Maximum shift of a host atom and outward shift of the neighbours of point defects in crystals that contain tellurium

Below are 10 point defects in crystals that contain tellurium, each with its maximum shift of a host atom and outward shift of the neighbours as calculated with PBEsol in GPAW.

| crystal | crystal structure | defect | max. shift of a host atom (Å) | mean outward shift of neighbours (Å) |
|---|---|---|---|---|
| CdSnPbTe3 | P3m1 | Sn-on-Te antisite (next to 3 Pb and 3 Sn), cell of 24 atoms | 0.1 | -0.09 |
| Bi3SbTe6 | – | Te vacancy (site 1 of 6), sheet, cell of 19 atoms | 0.3 | -0.08 |
| Mo3Te2S4 | – | Mo vacancy (next to 3 S and 3 Te), sheet, cell of 26 atoms | 0.4 | -0.04 |
| PdTe2 | Pa-3 | Te vacancy, cell of 23 atoms | 0.2 | 0.00 |
| HfTeSe | – | Te-on-Se antisite, sheet, cell of 36 atoms | 0.0 | 0.03 |
| KNaLi2Te2 | Pmma | Li vacancy, cell of 23 atoms | 0.1 | 0.03 |
| CsRbTeSe4 | Cm | Te-on-Se antisite (site 1 of 2), cell of 28 atoms | 0.1 | 0.05 |
| GaIn2Te3 | P-3m1 | Te-on-Ga antisite, cell of 24 atoms | 0.1 | 0.12 |
| GaCuTeS | R3m | Te-on-S antisite, cell of 28 atoms | 0.3 | 0.23 |
| Mn2TeSe | R-3m | Se-on-Mn antisite, cell of 28 atoms | 0.7 | 0.51 |

The outward shift of the neighbours ranges from -0.09 Å for the Sn-on-Te antisite in CdSnPbTe3 up to 0.51 Å for the Se-on-Mn antisite in Mn2TeSe. No clear link between the outward shift of the neighbours and the maximum shift of a host atom shows up in these rows. Of the crystals here, 3 contain selenium. The outward shift of the neighbours averages 0.20 Å among them and 0.02 Å among the rest.